## Calculated work function and density of states near the Fermi level: films with (100) faces

8 films with (100) faces, work function and density of states near the Fermi level. All values calculated with optB88-vdW in CP2K. Structures: relaxed with PBE prior to these calculations.

```
crystal        crystal structure    film  work function (eV)  DOS within 0.2 eV of the Fermi level (states/eV per atom)
Cu3Se2(100)              P-42_1m  12.8 Å                5.65                                                        0.7
WP2(100)                    C2/m   3.7 Å                4.95                                                        0.6
WMoN2(100)                  Imm2   8.6 Å                4.77                                                        0.6
MoSiGe(100)                 I4mm   6.6 Å                4.77                                                        0.8
Ti2Si3Ge(100)                 C2   6.4 Å                4.53                                                        0.7
NbW2Si6(100)                C2/m  16.0 Å                4.48                                                        0.4
ZrHfGe2(100)                Pmmn   7.9 Å                4.01                                                        0.5
Ti3NbN4(100)              I4/mmm  10.7 Å                3.34                                                        0.4
```

As a tendency, work function is larger in crystals whose density of states near the Fermi level is higher. One exception: Ti2Si3Ge(100), with density of states near the Fermi level 0.7 states/eV per atom, has a work function of 4.53 eV, while WP2(100), with density of states near the Fermi level 0.6 states/eV per atom, has 4.95 eV. So Ti2Si3Ge(100) has the higher density of states near the Fermi level but its work function is smaller.